Results for films with (111) faces: work function and mean nearest-neighbour distance

The work function and mean nearest-neighbour distance in the following table are calculated values. They were obtained with RPBE in GPAW 26.7.0 for 8 films with (111) faces.

| crystal | crystal structure | film | work function (eV) | mean nearest-neighbour distance (Å) |
|---|---|---|---|---|
| Ir(111) | – | 11 Å, Ir at the surface | 5.381 | 2.7070 |
| Au2Rh3(111) | – | 11 Å, Au at the surface | 5.050 | 2.6749 |
| Rh(111) | – | 11 Å, Rh at the surface | 5.000 | 2.6749 |
| Ir3Ru2(111) | – | 11 Å, Ru at the surface | 4.950 | 2.6664 |
| Pd2Ir3(111) | – | 11 Å, Pd at the surface | 4.869 | 2.7054 |
| Co(111) | fcc | 14.2 Å | 4.828 | 2.4836 |
| Ni2Rh3(111) | – | 11 Å, Ni at the surface | 4.680 | 2.6067 |
| Cu2Rh3(111) | – | 11 Å, Cu at the surface | 4.586 | 2.6712 |

The largest mean nearest-neighbour distance in the table belongs to Ir(111) and the smallest mean nearest-neighbour distance to Co(111). On the whole, the mean nearest-neighbour distance rises with the work function: where the work function is larger, the mean nearest-neighbour distance is mostly larger too. Co(111) and Cu2Rh3(111) go against this tendency. The work function is 4.828 eV for Co(111) and 4.586 eV for Cu2Rh3(111), so it is larger for Co(111), but the mean nearest-neighbour distance of Co(111) is smaller: 2.4836 Å compared with 2.6712 Å.